Calculations with MACE-MPA-0 in MACE give the substitution energy and distance to the site's neighbours listed below for 12 titanium-doped crystals.

| crystal | crystal structure | defect | substitution energy (eV) | mean distance to neighbours (Å) |
|---|---|---|---|---|
| Sc | hcp | Ti-doped, cell of 36 atoms | 0.33 | 3.180 |
| ScOs2 | P6_3/mmc | Ti-doped, cell of 36 atoms | 0.59 | 3.066 |
| V3Pd | Pm-3n | Ti-doped, cell of 32 atoms | -0.32 | 2.820 |
| BiSb3Se6 | – | Ti-doped, sheet, cell of 20 atoms | -1.91 | 2.671 |
| WSi2 | I4/mmm | Ti-doped, cell of 27 atoms | 0.69 | 2.659 |
| MnAl6 | Cmcm | Ti-doped, cell of 28 atoms | 0.91 | 2.648 |
| VSe2 | – | Ti-doped, sheet, cell of 36 atoms | -1.18 | 2.529 |
| CrCl3 | – | Ti-doped, sheet, cell of 32 atoms | -1.78 | 2.416 |
| HfN | rock salt | Ti-doped, cell of 32 atoms | 0.07 | 2.247 |
| ZrNbC2 | R-3m | Ti-doped, cell of 28 atoms | -0.45 | 2.244 |
| NaLiNb2O6 | R3 | Ti-doped, cell of 40 atoms | 0.64 | 1.854 |
| BN | wurtzite | Ti-doped, cell of 48 atoms | 6.08 | 1.841 |

There is no clear tendency linking the substitution energy to the distance to the site's neighbours here. The distance to the site's neighbours ranges from 1.841 Å for Ti-doped BN to 3.180 Å for Ti-doped Sc. Although the distance to the site's neighbours of Ti-doped NaLiNb2O6 (1.854 Å) is close to that of Ti-doped BN (1.841 Å), their substitution energy differs clearly: 0.64 eV against 6.08 eV. The defect energies are for neutral defects, with atoms exchanged with the pure elements.